Crystals that contain antimony: calculated minimum direct gap, elastic constant C11 and elastic constant C33

Each row of the table below is one of 9 crystals that contain antimony. The columns give the minimum direct gap, elastic constant C11 and elastic constant C33, which we calculated with PBE+D3(BJ) in CP2K 2026.2.

```
crystal,structure,minimum direct gap (eV),C11 (GPa),C33 (GPa)
GaBSbAs,R3m,0.805,162.13,179
Al2SbAs,R3m,0.486,112.58,123
LiSbO2,R-3m,1.100,148.94,109
Ga2SbP,P-4m2,0.297,122.73,100
InAlSb2,R3m,0.396,84.44,91
Al5Sb3As2,I-4m2,0.912,112.55,90
Al2GaSb3,I-4m2,0.772,97.48,81
InAlSb2,P-4m2,0.509,85.19,68
TlSbO2,P4mm,1.564,91.40,31
```

The elastic constant C33 and the elastic constant C11 tended to move together. Crystals whose elastic constant C33 was higher mostly had an elastic constant C11 that was higher. Not all crystals followed this. Compared with Al2GaSb3, InAlSb2 (R3m) had a higher elastic constant C33, 91 GPa against 81 GPa, and still a lower elastic constant C11, 84.44 GPa against 97.48 GPa. The highest elastic constant C33 in the table belonged to GaBSbAs, with 179 GPa, and the lowest to TlSbO2, with 31 GPa. The mean elastic constant C33 was 131 GPa for the 3 crystals that contain arsenic and 80 GPa for all the others.